**Computed electron affinity, mean nearest-neighbour distance and maximum atomic spin moment: sheets that contain chlorine**

Each row of the table below is one of 10 sheets that contain chlorine. The columns give the electron affinity, mean nearest-neighbour distance and maximum atomic spin moment, which we calculated with r2SCAN in VASP.

```
crystal	electron affinity (eV)	mean nearest-neighbour distance (Å)	max. spin moment of an atom (μB)
ScFeCl6	6.451	2.4047	4.0
TiCrCl6	5.162	2.3661	3.0
CrClO	4.971	2.0961	2.9
CuBrCl	6.128	2.3233	0.5
CoBrCl	5.286	2.4860	2.6
FeClO	6.516	2.1180	4.1
MnCl2	3.946	2.5411	4.5
VCl3	6.095	2.3795	1.9
CrCl3	4.933	2.3492	2.9
CoCl2	5.400	2.4340	2.6
```

Looking down the mean nearest-neighbour distance column, we found the largest value for MnCl2 (2.5411 Å) and the smallest for CrClO (2.0961 Å). Sorting the crystals by mean nearest-neighbour distance did not put the electron affinity in any clear order.